**Table of volume per atom and density for crystals that contain zinc**

The following 13 crystals that contain zinc were calculated with PET-OMAD-S. The program was UPET. The table shows their volume per atom and density. The column for mean atomic mass is taken from the formula alone, not from the calculations.

```json
[
  {"crystal": "Mg2ZnO3 (P-6m2)", "volume per atom (Å³)": 11.163, "mean atomic mass (u)": 27.0, "density (g/cm³)": 4.016},
  {"crystal": "LiNbZnO4 (P4_122)", "volume per atom (Å³)": 10.980, "mean atomic mass (u)": 32.7, "density (g/cm³)": 4.952},
  {"crystal": "MgZn2O3 (Imm2)", "volume per atom (Å³)": 11.839, "mean atomic mass (u)": 33.8, "density (g/cm³)": 4.747},
  {"crystal": "MgZn4O5 (R3m)", "volume per atom (Å³)": 11.822, "mean atomic mass (u)": 36.6, "density (g/cm³)": 5.138},
  {"crystal": "MgSc4ZnS8 (F-43m)", "volume per atom (Å³)": 20.616, "mean atomic mass (u)": 37.6, "density (g/cm³)": 3.026},
  {"crystal": "ZnGaN2 (P-4m2)", "volume per atom (Å³)": 11.541, "mean atomic mass (u)": 40.8, "density (g/cm³)": 5.867},
  {"crystal": "Zn3SO2 (Imm2)", "volume per atom (Å³)": 13.895, "mean atomic mass (u)": 43.4, "density (g/cm³)": 5.183},
  {"crystal": "Zn2CdO3 (Imm2)", "volume per atom (Å³)": 13.068, "mean atomic mass (u)": 48.5, "density (g/cm³)": 6.167},
  {"crystal": "ZnSnN2 (P-6m2)", "volume per atom (Å³)": 12.796, "mean atomic mass (u)": 53.0, "density (g/cm³)": 6.881},
  {"crystal": "Zn3Ni3Ge2 (Pmm2)", "volume per atom (Å³)": 12.523, "mean atomic mass (u)": 64.7, "density (g/cm³)": 8.577},
  {"crystal": "Zn3Cd3TeSe3S2 (P31m)", "volume per atom (Å³)": 24.913, "mean atomic mass (u)": 80.2, "density (g/cm³)": 5.343},
  {"crystal": "Zn3PbTeSe2S (Pm)", "volume per atom (Å³)": 26.114, "mean atomic mass (u)": 90.1, "density (g/cm³)": 5.731},
  {"crystal": "Zn5CdTe5Se (P3m1)", "volume per atom (Å³)": 28.037, "mean atomic mass (u)": 96.4, "density (g/cm³)": 5.707}
]
```

The density reaches its maximum for Zn3Ni3Ge2 and its minimum for MgSc4ZnS8. The two values are 8.577 g/cm³ and 3.026 g/cm³. Crystals with a higher density tend to have a higher mean atomic mass as well. The rule is not strict. Not every pair follows this. ZnSnN2 has a density of 6.881 g/cm³, and Zn5CdTe5Se one of 5.707 g/cm³. The mean atomic mass of ZnSnN2 is lower, however, at 53.0 u compared with 96.4 u. For Zn5CdTe5Se, the volume per atom is 28.037 Å³. For ZnSnN2, it is 12.796 Å³. This difference outweighs the heavier atoms of Zn5CdTe5Se. As a result, Zn5CdTe5Se is the less dense crystal. LiNbZnO4 and MgSc4ZnS8 also run against the tendency. With 4.952 g/cm³, the density of LiNbZnO4 is higher than the 3.026 g/cm³ of MgSc4ZnS8. The mean atomic mass of LiNbZnO4, at 32.7 u, is lower than that of MgSc4ZnS8, at 37.6 u. MgSc4ZnS8 is less dense than LiNbZnO4 despite heavier atoms. Its volume per atom is 20.616 Å³, whereas that of LiNbZnO4 is 10.980 Å³. The greater volume explains the lower density. The 4 crystals that contain magnesium have a mean density of 4.232 g/cm³. For the others, the mean is 6.045 g/cm³.